# Computed band gaps for a set of crystals of space group I-42d

For 15 crystals of space group I-42d, the band gaps were calculated with LAK in VASP. The values are given below. The crystal structures had been relaxed beforehand with r2SCAN. The column of mean atomic mass was obtained from the formula alone.

```
crystal	band gap (eV)	mean atomic mass (u)
SiSnAs2	0.00	74
InSn3	0.00	118
SiSn3	0.00	96
GaAuTe2	0.00	130
GeSn3	0.00	107
SiPbAs2	0.24	96
SiPbP2	0.34	74
BSi2As	0.61	35
InAgSe2	0.74	95
Ti2GaPt2Sb	0.99	113
ZnGeP2	1.79	50
CdSiP2	1.94	51
InAlN2	2.17	42
Ge2SiN4	3.61	33
CaGeH2O4	5.10	22
```

Averaged over the 4 crystals that contain germanium, the band gap is 2.62 eV. Over the remaining crystals it is 0.64 eV. A larger band gap tends to go with a lower mean atomic mass, though not in every case. An exception is Ti2GaPt2Sb: its band gap is larger than that of SiSnAs2 (0.99 eV against 0.00 eV), yet its mean atomic mass is higher (113 u against 74 u).